The table below lists band gap and mean nearest-neighbour distance for 7 crystals of space group P-4m2, all calculated with PBEsol+D3 in GPAW 26.7.0.

```
crystal  band gap (eV)  mean nearest-neighbour distance (Å)
GaAlP2           1.477                                 2.36
Al2PN            0.000                                 2.05
GaAl3N4          3.152                                 1.90
LiAlS2           1.987                                 2.32
B2PN             0.258                                 1.72
GaInP2           0.985                                 2.42
Ga2PN            0.000                                 2.11
```

The mean nearest-neighbour distance and the band gap appear to vary independently across this table. Taking the 4 crystals that contain aluminium on their own gives a mean band gap of 1.654 eV, against 0.414 eV for the others.